Table of crystals of two elements with Young's modulus and mean nearest-neighbour distance

This table holds Young's modulus and mean nearest-neighbour distance of 7 crystals of two elements. None of it is measured. I calculated everything with bond-order in LAMMPS 22 Jul 2025.

| crystal | structure | Young's modulus (GPa) | mean nearest-neighbour distance (Å) |
|---|---|---|---|
| GaAs | wurtzite | 104 | 2.45 |
| GaAs | zinc blende | 104 | 2.45 |
| ZnTe | wurtzite | 57 | 2.61 |
| ZnTe | zinc blende | 56 | 2.61 |
| CdSe | zinc blende | 50 | 2.62 |
| CdTe | wurtzite | 41 | 2.81 |
| CdTe | P3_121 | 36 | 2.85 |

Where the mean nearest-neighbour distance is larger, the Young's modulus is mostly lower.